Crystals of space group R-3 compared by effective hole mass, effective electron mass and minimum direct gap

Below are the effective hole mass, effective electron mass and minimum direct gap of 19 crystals of space group R-3. They come from PBEsol calculations in VASP.

| crystal | hole mass (mₑ) | electron mass (mₑ) | minimum direct gap (eV) |
|---|---|---|---|
| TiCdB2O6 | 1.1 | 2.09 | 2.885 |
| SICl | 0.9 | 1.99 | 1.494 |
| AgNbO3 | 2.1 | 1.82 | 2.252 |
| Ti3SnO8 | 0.7 | 1.58 | 1.863 |
| TiZnCl6 | 1.0 | 1.56 | 1.945 |
| K6InAuS4 | 2.1 | 1.51 | 0.852 |
| La4Zr2HfO12 | 1.1 | 1.39 | 4.060 |
| Lu4Ti3O12 | 0.9 | 1.34 | 2.695 |
| LaScB2Se6 | 0.5 | 0.92 | 1.727 |
| WSnH2O6 | 1.1 | 0.90 | 2.587 |
| ScCu3Se3 | 0.3 | 0.88 | 0.823 |
| IClO | 1.2 | 0.68 | 1.404 |
| Ag2WSnO6 | 2.0 | 0.59 | 1.794 |
| ZrWH2O6 | 0.7 | 0.59 | 2.474 |
| Sr3TeO6 | 2.0 | 0.45 | 3.647 |
| AlAgGe2O6 | 2.9 | 0.36 | 1.967 |
| ScAlIn2O6 | 2.0 | 0.33 | 2.417 |
| ZnSnBr6 | 0.5 | 0.27 | 0.848 |
| SiSn3O8 | 2.2 | 0.17 | 1.358 |

- The largest effective electron mass in the table belongs to TiCdB2O6 (2.09 mₑ). The smallest effective electron mass belongs to SiSn3O8 (0.17 mₑ).
- We find no clear link between effective hole mass and effective electron mass in these crystals.
- The mean effective electron mass is 1.64 mₑ among the 4 crystals that contain titanium and 0.86 mₑ among the remaining ones.